## Mean nearest-neighbour distance, density of states near the Fermi level and formation energy of crystals of space group Pmm2

For 8 crystals of space group Pmm2, we collect here the mean nearest-neighbour distance, density of states near the Fermi level and formation energy as obtained from LDA calculations carried out in SIESTA 5.4.2. The mean atomic mass is not a result of the calculations but follows directly from the chemical formula.

```json
[
  {"crystal": "Zr2TiVSi4", "mean nearest-neighbour distance (Å)": 2.5516, "DOS within 0.2 eV of the Fermi level (states/eV per atom)": 0.51, "mean atomic mass (u)": 49.20, "formation energy (eV/atom)": -0.59},
  {"crystal": "ZrTi2CoSi4", "mean nearest-neighbour distance (Å)": 2.4296, "DOS within 0.2 eV of the Fermi level (states/eV per atom)": 0.56, "mean atomic mass (u)": 44.78, "formation energy (eV/atom)": -0.55},
  {"crystal": "Ir5Re3", "mean nearest-neighbour distance (Å)": 2.6716, "DOS within 0.2 eV of the Fermi level (states/eV per atom)": 0.70, "mean atomic mass (u)": 189.97, "formation energy (eV/atom)": -0.15},
  {"crystal": "Rh5Re3", "mean nearest-neighbour distance (Å)": 2.6480, "DOS within 0.2 eV of the Fermi level (states/eV per atom)": 0.91, "mean atomic mass (u)": 134.15, "formation energy (eV/atom)": -0.11},
  {"crystal": "TaAlCoCu", "mean nearest-neighbour distance (Å)": 2.4102, "DOS within 0.2 eV of the Fermi level (states/eV per atom)": 0.63, "mean atomic mass (u)": 82.60, "formation energy (eV/atom)": -0.08},
  {"crystal": "HfTiCuBi3", "mean nearest-neighbour distance (Å)": 2.8686, "DOS within 0.2 eV of the Fermi level (states/eV per atom)": 0.68, "mean atomic mass (u)": 152.81, "formation energy (eV/atom)": -0.05},
  {"crystal": "Co5Re3", "mean nearest-neighbour distance (Å)": 2.4672, "DOS within 0.2 eV of the Fermi level (states/eV per atom)": 1.12, "mean atomic mass (u)": 106.66, "formation energy (eV/atom)": 0.05},
  {"crystal": "Sc2TaNbAg4", "mean nearest-neighbour distance (Å)": 2.8142, "DOS within 0.2 eV of the Fermi level (states/eV per atom)": 1.11, "mean atomic mass (u)": 99.41, "formation energy (eV/atom)": 0.07}
]
```

In terms of density of states near the Fermi level, the table spans from Zr2TiVSi4, at 0.51 states/eV per atom, up to Co5Re3, at 1.12 states/eV per atom. A higher density of states near the Fermi level generally goes along with a higher formation energy in this set. An example of an exception is provided by Ir5Re3 and TaAlCoCu. The density of states near the Fermi level is higher for Ir5Re3 (0.70 states/eV per atom) than for TaAlCoCu (0.63 states/eV per atom), but the formation energy is lower for Ir5Re3, at -0.15 eV/atom against -0.08 eV/atom. Averaged over the 3 crystals that contain titanium, the density of states near the Fermi level is 0.58 states/eV per atom, while the remaining crystals average 0.89 states/eV per atom. A consistent decline in density of states near the Fermi level appears down the group in the series Co5Re3 1.12 states/eV per atom, Rh5Re3 0.91 states/eV per atom, Ir5Re3 0.70 states/eV per atom.